### Substitution energy and change in volume per atom of point defects in crystals that contain niobium

Each of the 12 point defects in crystals that contain niobium in this table has its substitution energy and change in volume per atom from an HSE06 calculation run in the unnamed plane-wave code.

```
crystal,crystal structure,defect,substitution energy (eV),change in volume (%)
Ba2Nb5O9,P4/mmm,"W-doped, cell of 32 atoms",2.292,-0.7
NbAlRu2,Heusler,"Fe-doped, cell of 32 atoms",2.039,-0.6
Nb2Si3C5,P3m1,"N-doped, cell of 40 atoms",-1.924,-0.4
NbTe2,C2/m,"Bi-doped, cell of 27 atoms",1.310,-0.4
Nb4O5,P4_2/nmc,"N-doped, cell of 36 atoms",2.967,-0.2
LiNb3O8,Cmcm,"Pb-doped, cell of 48 atoms",3.022,0.0
NbRu3,Cu3Au type,"Hf-doped, cell of 32 atoms",-0.091,0.6
Nb5Si3,P6_3/mcm,"Al-doped, cell of 32 atoms",0.976,0.7
NbAl3,I4/mmm,"Hg-doped, cell of 36 atoms",1.349,1.0
Nb3Se4,P6_3/m,"Te-doped, cell of 42 atoms",1.136,1.4
HfNb3O6,R-3,"La-doped, cell of 40 atoms",1.882,3.0
NbGaO4,C2/m,"Se-doped, cell of 36 atoms",5.077,4.0
```

Set against each other, the substitution energies and changes in volume per atom of these crystals scatter without a clear pattern. Across the table, substitution energies run from -1.924 eV for N-doped Nb2Si3C5 to 5.077 eV for Se-doped NbGaO4. Among the 5 crystals that contain oxygen, the mean substitution energy is 3.048 eV, compared with 0.685 eV among the others.

All defects here carry no charge. Their energies assume that atoms are exchanged with the pure elements.